## Films with (11-20) faces: mean nearest-neighbour distance and surface energy

The values of mean nearest-neighbour distance and surface energy in this table are calculated, not measured. They come from rigid-ion Morse runs in LAMMPS for 7 films with (11-20) faces.

| crystal | crystal structure | film | mean nearest-neighbour distance (Å) | surface energy (J/m²) |
|---|---|---|---|---|
| MgGeO3(11-20) | R-3 | 4.9 Å | 1.819 | 1.8 |
| ZnGeO3(11-20) | R3c | 5.0 Å | 1.834 | 1.8 |
| LiAlO2(11-20) | R-3m | 11.2 Å | 1.882 | 2.6 |
| MgZn2O3(11-20) | P3m1 | 6.4 Å | 1.917 | 1.3 |
| Mg3ZnO4(11-20) | P3m1 | 4.9 Å | 1.937 | 1.2 |
| MgO(11-20) | P6_3/mmc | 3.5 Å | 1.994 | 1.1 |
| SrCa3O4(11-20) | R-3m | 8.6 Å | 2.373 | 1.3 |

The surface energy tends to fall as the mean nearest-neighbour distance rises. Some crystals do not follow this. LiAlO2(11-20) and MgGeO3(11-20) do not fit the tendency. The mean nearest-neighbour distance is 1.882 Å for LiAlO2(11-20) and 1.819 Å for MgGeO3(11-20). The surface energy is 2.6 J/m² for LiAlO2(11-20) and 1.8 J/m² for MgGeO3(11-20), so the surface energy of LiAlO2(11-20) is higher.